Below are the change in volume per atom and maximum gap near the Fermi level of 7 silver-doped crystals. All values were calculated with r2SCAN, using the unnamed plane-wave code.

| crystal | crystal structure | defect | change in volume (%) | max. gap near the Fermi level (eV) |
|---|---|---|---|---|
| YCuO2 | R-3m | Ag-doped, cell of 28 atoms | 0.9 | 2.929 |
| ZnS | wurtzite | Ag-doped, cell of 36 atoms | 0.8 | 2.495 |
| GeO2 | P4_12_12 | Ag-doped, cell of 24 atoms | 5.1 | 1.791 |
| BiFeO3 | R3c | Ag-doped, cell of 30 atoms | −3.4 | 0.566 |
| In2S3 | R-3c | Ag-doped, cell of 40 atoms | −0.3 | 0.439 |
| Pb2SeS | P4/mmm | Ag-doped, cell of 32 atoms | −2.1 | 0.431 |
| Cu2ZnSnS4 | I-42m | Ag-doped, cell of 40 atoms | 1.5 | 0.324 |

Between the change in volume per atom and the maximum gap near the Fermi level there is no clear relation in this data. Highest value of change in volume per atom: Ag-doped GeO2, 5.1 %. Lowest value: Ag-doped BiFeO3, −3.4 %.